# Change in volume per atom, density of states near the Fermi level and distance to the site's neighbours of point defects in crystals that contain boron

Each of the 16 point defects in crystals that contain boron in the table was calculated with HSE06 in the unnamed plane-wave code, and the table gives the resulting change in volume per atom, density of states near the Fermi level and distance to the site's neighbours.

```
crystal	crystal structure	defect	change in volume (%)	DOS within 0.4 eV of the Fermi level (states/eV per atom)	mean distance to neighbours (Å)
Nb5Ge3B	P6_3/mcm	16.7% Sb	2.4	0.41	2.9539
W2B	I4/mcm	Zr-doped, cell of 24 atoms	1.6	0.40	2.8024
B7P2N5	R3m	25% Te	6.7	0.05	2.6277
WB3	R-3m	12.5% V	-1.0	0.08	2.2869
VB2	P6/mmm	Cr-doped, cell of 24 atoms	-0.6	0.27	2.2662
NbB	Cmcm	Al-doped, cell of 28 atoms	3.2	0.20	2.0983
Ru2B3	P6_3/mmc	2.38% Ga	1.5	0.14	2.0665
ScB2	P6/mmm	O-doped, cell of 24 atoms	0.7	0.20	2.0642
ZrB2	P6/mmm	Ga-doped, cell of 24 atoms	4.5	0.09	2.0075
NbB2	P6/mmm	2.78% Al	2.1	0.29	1.9895
AgBF5	P4/n	5% O	-1.4	0.26	1.9233
WB2	P6_3/mmc	Ga-doped, cell of 48 atoms	2.7	0.22	1.9119
MnB2	P6/mmm	S-doped, cell of 24 atoms	12.3	0.20	1.9088
YB4	P4/mbm	P-doped, cell of 40 atoms	2.5	0.11	1.8887
B13C2	R-3m	N-doped, cell of 60 atoms	-0.7	0.12	1.7315
YB6	Pm-3m	C-doped, cell of 28 atoms	-0.7	0.11	1.6446
```

Within this set, there is no evident tendency linking change in volume per atom with distance to the site's neighbours. In change in volume per atom, the table spans from AgBF5 with 5% O, at −1.4 %, up to S-doped MnB2, at 12.3 %.